We calculate the transverse speed of sound, elastic constant C33 and longitudinal speed of sound of 12 crystals of space group P4/mmm that contain carbon. We use SevenNet-0 and run the calculations in SevenNet. The table below shows the results. The mean atomic mass is not a calculated result. It follows from the formula alone.

| crystal | mean atomic mass (u) | transverse speed of sound (km/s) | C33 (GPa) | longitudinal speed of sound (km/s) |
|---|---|---|---|---|
| ZrHfAsC | 89.16 | 3.046 | 346 | 5.3 |
| ZrTiC2 | 40.78 | 5.260 | 552 | 9.0 |
| HfTiAsC | 78.32 | 3.163 | 493 | 6.0 |
| Ti2CN | 30.44 | 5.572 | 539 | 9.7 |
| Nb2CN | 52.96 | 3.860 | 630 | 7.7 |
| Hf2CN | 95.75 | 3.143 | 510 | 5.7 |
| ZrTaC2 | 74.05 | 3.809 | 625 | 7.0 |
| HfTiCN | 63.09 | 3.917 | 484 | 7.0 |
| Zr2Hf2C | 110.29 | 2.000 | 226 | 4.4 |
| TaMoC2 | 75.23 | 2.405 | 494 | 5.8 |
| TiTaC2 | 63.21 | 3.692 | 578 | 6.9 |
| HfTiCO | 63.59 | 3.175 | 469 | 6.2 |

Zr2Hf2C shows the lowest elastic constant C33, 226 GPa. Nb2CN shows the highest, 630 GPa. The table shows a trend. The longitudinal speed of sound is usually higher in crystals whose elastic constant C33 is higher. HfTiCN has an elastic constant C33 of 484 GPa and a longitudinal speed of sound of 7.0 km/s. Hf2CN has a higher elastic constant C33, 510 GPa. Its longitudinal speed of sound, 5.7 km/s, is nonetheless lower. This pair goes against the trend. The mean elastic constant C33 is 421 GPa for the 6 crystals that contain hafnium and 570 GPa for all others.